### Density of states near the Fermi level and work function of films with (100) faces

We calculated density of states near the Fermi level and work function for 10 films with (100) faces with RPBE, using VASP. The table gives the results. All structures had been relaxed with PBE before these calculations.

```
crystal       crystal structure    film  DOS within 0.2 eV of the Fermi level (states/eV per atom)  work function (eV)
Y3Ag2(100)               P4/mbm  12.5 Å                                                      1.156               3.299
Ni2WMo2(100)               C2/m  15.9 Å                                                      0.861               4.085
V2Ga5(100)               P4/mbm  13.5 Å                                                      0.686               4.161
TiSi(100)                  Cmmm   3.6 Å                                                      1.120               3.597
NaAlGe(100)              P4/nmm  10.5 Å                                                      0.182               3.407
Rh5Ir(100)                 C2/m  19.9 Å                                                      1.433               4.923
MgMnGe(100)              P4/nmm   9.7 Å                                                      0.791               4.098
Ti2N(100)                rutile  12.4 Å                                                      0.881               3.178
TiAl2(100)                 Cmmm   7.9 Å                                                      0.769               4.115
Zr4CoAu(100)               I422  13.3 Å                                                      1.301               3.021
```

Rh5Ir(100) has the highest density of states near the Fermi level in the table, 1.433 states/eV per atom. The lowest density of states near the Fermi level, 0.182 states/eV per atom, belongs to NaAlGe(100). There is no evident relation between the density of states near the Fermi level and the work function among the crystals listed.